**Density and volume per atom for a set of crystals of two elements**

Below are 18 crystals of two elements with their density and volume per atom, all computed with r2SCAN-L using VASP 6.6.1.

| crystal | structure | density (g/cm³) | volume per atom (Å³) |
|---|---|---|---|
| Pt3Rh | Cmmm | 18.69 | 15.29 |
| PtRu | P4/mmm | 16.75 | 14.68 |
| Ta3Rh | Pm-3n | 15.62 | 17.16 |
| AuPd | P-3m1 | 15.01 | 16.78 |
| FePt | P4/mmm | 14.85 | 14.03 |
| AuSn | NiAs type | 11.06 | 23.69 |
| WSi2 | I4/mmm | 9.82 | 13.53 |
| PdTe | NiAs type | 8.79 | 22.11 |
| RuGe2 | I4/mcm | 8.64 | 15.78 |
| AlRu | CsCl type | 7.94 | 13.40 |
| CoSi | Pnma | 6.29 | 11.49 |
| Ti3In | Cu3Au type | 5.97 | 17.96 |
| MoP2 | Cmc2_1 | 5.85 | 14.93 |
| Zr2S | P6_3/mmc | 5.81 | 20.42 |
| GaSe | zinc blende | 4.30 | 28.73 |
| SiC | P-3m1 | 3.13 | 10.64 |
| AlP | P4_2/mnm | 2.27 | 21.23 |
| SiO2 | P6_322 | 2.14 | 15.54 |

No consistent trend links volume per atom and density in these data. Relation used here: density = 1.6605 × mean atomic mass / volume per atom, with mass in u, volume in Å³ and density in g/cm³.